Here we look at 12 crystals of space group P3m1. Their elastic constant C33, shear modulus, maximum zone-centre phonon frequency without LO shift and minimum optical phonon frequency, as listed below, are results of calculations with r2SCAN+rVV10, performed in VASP 6.6.1.

| crystal | C33 (GPa) | shear modulus (GPa) | max. phonon at Γ, no LO shift (cm⁻¹) | min. optical phonon at Γ (cm⁻¹) |
|---|---|---|---|---|
| Hf2Se3S | 36.6 | 25.38 | 307 | 21.1 |
| WSnSe2S2 | 37.8 | 26.84 | 365 | 24.1 |
| Hf3Se5S | 36.8 | 25.25 | 307 | 17.8 |
| MgCdHgTe3 | 65.3 | 13.42 | 258 | 20.8 |
| MgCdHgSe3 | 80.4 | 14.49 | 287 | 20.2 |
| HfSeS | 36.6 | 25.96 | 308 | 115.7 |
| ZrHfSeS3 | 37.5 | 25.98 | 336 | 24.7 |
| TiSnSe4 | 33.6 | 19.66 | 280 | 19.9 |
| Al3P2N | 255.3 | 55.22 | 694 | 98.7 |
| MgCdHgS3 | 95.6 | 16.35 | 359 | 26.2 |
| PtTeSe | 44.2 | 34.25 | 194 | 132.2 |
| AlGa2SbP2 | 159.2 | 45.31 | 431 | 41.8 |

Of the crystals in the table, Al3P2N has the highest shear modulus, 55.22 GPa, and MgCdHgTe3 has the lowest, 13.42 GPa. The table suggests a connection between minimum optical phonon frequency and shear modulus. Crystals with a higher minimum optical phonon frequency usually show a higher shear modulus as well. The trend does not hold for MgCdHgTe3 and Hf3Se5S. Although the minimum optical phonon frequency of MgCdHgTe3 is higher (20.8 cm⁻¹ compared with 17.8 cm⁻¹), its shear modulus of 13.42 GPa is lower than the 25.25 GPa of Hf3Se5S. It is useful to divide the table into two groups. For the 3 crystals that contain cadmium, the mean shear modulus is 14.75 GPa. For the other crystals it is 31.54 GPa. The series MgCdHgS3 16.35 GPa, MgCdHgSe3 14.49 GPa, MgCdHgTe3 13.42 GPa is instructive. Only one element changes, moving down a group of the periodic table, and the shear modulus falls at every step.